## Table of band gap and effective hole mass: crystals that contain gallium

For 7 crystals that contain gallium, band gap and effective hole mass were calculated with r2SCAN in VASP, and the table gives the results. The mean atomic masses are fixed by the formulas and were not calculated.

```
crystal,mean atomic mass (u),band gap (eV),hole mass (mₑ)
ScAlGa2O6 (R3),30.74,4.438,2.06
Al4GaB3As8 (Cm),50.59,0.778,0.22
MgZn2GaInO6 (Pm),39.60,1.382,1.01
YSc2GaN4 (P4/mmm),38.07,0.685,0.37
GaAlAs2 (Pmn2_1),61.64,1.719,0.20
V2GaInO8 (P2),34.53,1.915,1.20
Ga3AlN4 (Amm2),36.52,2.656,0.46
```

As a rule, though not in every case, the crystals with a higher mean atomic mass have a smaller effective hole mass. MgZn2GaInO6 and YSc2GaN4 go against this tendency. The mean atomic mass of MgZn2GaInO6 is 39.60 u and that of YSc2GaN4 is 38.07 u, but the effective hole mass of MgZn2GaInO6, 1.01 mₑ, is larger than that of YSc2GaN4, 0.37 mₑ. The effective hole mass is largest for ScAlGa2O6 and smallest for GaAlAs2.